For 7 crystals that contain germanium, the maximum zone-centre phonon frequency without LO shift, volume per atom and static permittivity were calculated with LDA using the unnamed code, and the results are collected in the following table.

| crystal | structure | max. phonon at Γ, no LO shift (cm⁻¹) | volume per atom (Å³) | static relative permittivity |
|---|---|---|---|---|
| GeS2 | I-42d | 400.5 | 22.0 | 10.00 |
| SiGeO4 | Cmmm | 894.2 | 8.4 | 11.82 |
| Ge3N4 | P31c | 896.8 | 12.2 | 9.64 |
| GeO2 | P3_121 | 919.6 | 12.9 | 6.48 |
| Si3Ge3N8 | Imm2 | 924.4 | 8.9 | 13.89 |
| Si5GeN8 | I-4 | 951.1 | 9.7 | 9.71 |
| HfGeO4 | F-43m | 1032.4 | 24.7 | 4.00 |

Crystals with a higher static permittivity tend to have a smaller volume per atom, although the relation is not strict. A case that does not fit is that of GeS2 and Ge3N4. The static permittivity is 10.00 for GeS2 and 9.64 for Ge3N4, and the volume per atom is 22.0 Å³ and 12.2 Å³, so the crystal with the higher static permittivity here has the larger volume per atom. The values of static permittivity span the interval between HfGeO4, at 4.00, and Si3Ge3N8, at 13.89.